**Table of crystals that contain carbon with their computed volume per atom and formation energy**

Let's start with the table. It holds the volume per atom and formation energy of 7 crystals that contain carbon, all computed with RPBE in Quantum ESPRESSO.

```
crystal   structure  volume per atom (Å³)  formation energy (eV/atom)
Sn3C           P3m1                 25.49                       0.557
WC         wurtzite                 12.83                       0.421
TaNbC2        P-6m2                 11.75                      -0.213
VC        rock salt                  9.09                      -0.491
V4CN3         Pm-3m                  8.90                      -0.741
HfTi2CN2       P3m1                 10.75                      -1.327
Ti4CN3        Pm-3m                  9.86                      -1.405
```

As a rough pattern, crystals with a larger volume per atom also tend to have a higher formation energy, though not every pair follows it. HfTi2CN2 and VC go against the trend. HfTi2CN2 has the larger volume per atom of the two (10.75 Å³ versus 9.09 Å³), but its formation energy of -1.327 eV/atom is lower than the -0.491 eV/atom we get for VC. A quick split helps here: the 3 crystals that contain nitrogen come to 9.84 Å³ in mean volume per atom, the others to 14.79 Å³. Of all the crystals here, Sn3C has the largest volume per atom, at 25.49 Å³, and V4CN3 has the smallest, at 8.90 Å³.